The table lists the density and volume per atom of 13 crystals that contain selenium, as calculated with MACE-MPA-0 in MACE. The mean atomic mass was obtained from the formula, not from the calculations.

```
crystal,structure,mean atomic mass (u),density (g/cm³),volume per atom (Å³)
Zn5Se2S3,Imm2,58.10,5.069,19.03
Cr2NiSe4,spinel,68.37,5.860,19.37
Zn3Be3TeSe3S2,P31m,54.32,4.423,20.39
InCuSe2,R-3m,84.08,6.716,20.79
Cu3AsSe4,I-42m,72.68,5.426,22.24
KLaRu2Se6,P4/mmm,85.40,5.975,23.73
Cd5HgSe6,P-3m1,103.04,7.170,23.86
ZnCdSeS,P-4m2,72.21,4.820,24.88
NaSbSe2,Fd-3m,75.67,4.755,26.43
NaSbSe2,R-3m,75.67,4.713,26.66
GaInSe2,I222,85.62,5.318,26.73
Cd6TeSe2S3,Cm,88.02,5.013,29.15
Y2InTlSe2O2,Pmm2,85.87,4.823,29.56
```

- In general, the mean atomic mass is higher where the volume per atom is larger.
- Not all crystals follow this pattern. For ZnCdSeS, the volume per atom is 24.88 Å³ and thus larger than the 20.79 Å³ of InCuSe2, while the mean atomic mass of ZnCdSeS (72.21 u) is lower than that of InCuSe2 (84.08 u).
- Among the listed crystals, 3 contain zinc. Their mean volume per atom is 21.43 Å³, compared with 24.85 Å³ for the rest.